### Computed change in volume per atom, density of states near the Fermi level, substitution energy and distance to the site's neighbours for point defects in crystals that contain yttrium

Using GPAW, PBE calculations were carried out for 6 point defects in crystals that contain yttrium. The table holds their calculated change in volume per atom, density of states near the Fermi level, substitution energy and distance to the site's neighbours.

```
crystal  crystal structure                                                             defect  change in volume (%)  DOS within 0.4 eV of the Fermi level (states/eV per atom)  substitution energy (eV)  mean distance to neighbours (Å)
YFe2           cubic Laves                                         Lu-doped, cell of 24 atoms                 -0.57                                                        1.0                      -0.2                             3.03
LaYAl4               F-43m                                         Zr-doped, cell of 24 atoms                 -3.03                                                        0.5                       0.1                             3.27
YAl2           cubic Laves                                         Pb-doped, cell of 24 atoms                  2.21                                                        0.5                       0.8                             2.94
YGa5Co              P4/mmm                                         Fe-doped, cell of 28 atoms                  0.11                                                        0.4                       0.4                             2.47
YAl2Ge2              P-3m1                                         Bi-doped, cell of 30 atoms                  2.89                                                        0.3                       1.2                             2.81
YC2                   Immm  Hf-doped, +1% biaxial strain in the (100) plane, cell of 24 atoms                 -1.75                                                        0.3                       1.2                             2.53
```

The largest distance to the site's neighbours in the table belonged to Zr-doped LaYAl4 (3.27 Å), the smallest to Fe-doped YGa5Co (2.47 Å). A larger distance to the site's neighbours tended to go with a higher density of states near the Fermi level.

An exception appeared between Bi-doped YAl2Ge2 and Fe-doped YGa5Co. The distance to the site's neighbours was 2.81 Å for Bi-doped YAl2Ge2 and 2.47 Å for Fe-doped YGa5Co, but the density of states near the Fermi level was 0.3 states/eV per atom and 0.4 states/eV per atom, so the density of states near the Fermi level of Bi-doped YAl2Ge2 was lower. The 3 crystals that contain aluminium had a mean distance to the site's neighbours of 3.01 Å. The others had a mean of 2.68 Å. Only neutral defects were considered, and the pure elements served as the reservoirs for exchanged atoms.